## Calculated shear modulus, mean nearest-neighbour distance and Debye temperature of crystals that contain oxygen

Below you will find 14 crystals that contain oxygen, together with their shear modulus, mean nearest-neighbour distance and Debye temperature. These numbers were calculated using the chgnet package and CHGNet 0.3.0. The mean atomic mass in the table is not a result of the calculations. It follows directly from the chemical formula.

| crystal | shear modulus (GPa) | mean atomic mass (u) | mean nearest-neighbour distance (Å) | elastic Debye temperature (K) |
|---|---|---|---|---|
| MgTiO3 (Imma) | 87.71 | 24.0 | 1.98 | 728.1 |
| Sr3HfSn2O9 (P4/mmm) | 72.14 | 54.9 | 2.23 | 459.8 |
| Sr3Zr2HfO9 (P4/mmm) | 68.34 | 51.2 | 2.26 | 466.9 |
| Sc2Si2O7 (C2/m) | 55.01 | 23.5 | 1.72 | 598.8 |
| LiTiO2 (P4/mmm) | 54.33 | 21.7 | 1.99 | 589.9 |
| Ba2HfO4 (I4/mmm) | 45.47 | 73.9 | 2.27 | 325.5 |
| ScFeBi2O6 (R3) | 38.45 | 61.5 | 2.10 | 314.8 |
| BaIrO3 (cubic perovskite) | 37.08 | 75.5 | 2.21 | 283.2 |
| TaV3O10 (P1) | 35.90 | 35.3 | 1.77 | 388.9 |
| ZnO (wurtzite) | 32.71 | 40.7 | 2.00 | 355.6 |
| Mg2CrSO8 (Amm2) | 31.40 | 21.7 | 1.65 | 465.8 |
| Zn2CdO3 (Cmc2_1) | 27.31 | 48.5 | 2.04 | 303.2 |
| ZnCd5O6 (P31m) | 21.16 | 60.3 | 2.13 | 246.0 |
| Ti3WPb3O12 (R3) | 7.06 | 60.1 | 1.92 | 145.9 |

The shear modulus and the Debye temperature tend to rise together in this table, although not without exception. Compared with Mg2CrSO8, Ba2HfO4 has the higher shear modulus (45.47 GPa against 31.40 GPa), yet its Debye temperature of 325.5 K is lower than the 465.8 K of Mg2CrSO8. The Debye temperature ranges from 145.9 K for Ti3WPb3O12 up to 728.1 K for MgTiO3.